Minimum direct gaps of crystals that contain magnesium

Calculations with AM05, run in Elk, supplied the minimum direct gaps of the 8 crystals that contain magnesium collected in the table below. The geometry of each crystal came from an earlier relaxation with r2SCAN, a method other than the one used for the values here. The mean atomic mass listed in the table is not a result of the calculations. It follows directly from the chemical formula.

<table>
<tr><th>crystal</th><th>minimum direct gap (eV)</th><th>mean atomic mass (u)</th></tr>
<tr><td>MgHgTe2 (R3m)</td><td>0.261</td><td>120.0</td></tr>
<tr><td>Ca2MgTe3 (P-3m1)</td><td>2.299</td><td>81.2</td></tr>
<tr><td>MgHgS2 (R3m)</td><td>0.771</td><td>72.3</td></tr>
<tr><td>Mg2AlAgSe4 (I-42m)</td><td>1.847</td><td>62.4</td></tr>
<tr><td>MgCdSeS (Pmm2)</td><td>1.641</td><td>61.9</td></tr>
<tr><td>Ca2MgSe3 (P-3m1)</td><td>2.642</td><td>56.9</td></tr>
<tr><td>Ca2MgS3 (P-3m1)</td><td>3.266</td><td>33.4</td></tr>
<tr><td>MgS (rock salt)</td><td>3.696</td><td>28.2</td></tr>
</table>

The minimum direct gap spans a range from 0.261 eV for MgHgTe2 up to 3.696 eV for MgS. The mean atomic mass and the minimum direct gap tend to pull in opposite directions: where the mean atomic mass is higher, the minimum direct gap is usually smaller.

The comparison between Ca2MgTe3 and MgCdSeS breaks the pattern. The mean atomic mass is 81.2 u for Ca2MgTe3 and 61.9 u for MgCdSeS, but the minimum direct gap of Ca2MgTe3, 2.299 eV, is larger than the 1.641 eV found for MgCdSeS. A mean minimum direct gap of 2.736 eV for the 3 crystals that contain calcium stands against 1.643 eV for all the others.